# Computed mean nearest-neighbour distance and surface energy of films that contain lithium

All 11 films that contain lithium in the table were calculated in UPET with PET-OMAD-S, and the mean nearest-neighbour distance and surface energy given are the resulting values.

```
crystal,crystal structure,film,mean nearest-neighbour distance (Å),surface energy (J/m²)
Li3Ag(0001),P6_3/mmc,11.6 Å,2.740,0.604
Li2CO3(001),C2/c,8.7 Å,1.482,0.203
LiAuSn2(10-10),P-3m1,7.4 Å,2.701,0.617
Li2Ga(010),Cmcm,18.7 Å,2.664,1.206
Li2ScAg2(110),C2/m,6.9 Å,2.676,1.023
Li2O(001),Pnma,14.6 Å,1.909,0.638
LiInSe2(010),Pna2_1,12.6 Å,2.521,0.399
Li2Pt3B(001),P4_332,8.4 Å,2.243,1.658
LiGa2Ir(110),Heusler,6.4 Å,2.560,1.011
LiSbTe2(11-20),R-3m,6.4 Å,2.947,0.535
LiHfGa(11-20),P-6m2,8.8 Å,2.587,1.334
```

Across these crystals, the surface energy and the mean nearest-neighbour distance do not appear to be related in any obvious way. The mean nearest-neighbour distance is largest for LiSbTe2(11-20) and smallest for Li2CO3(001), at 2.947 Å and 1.482 Å respectively.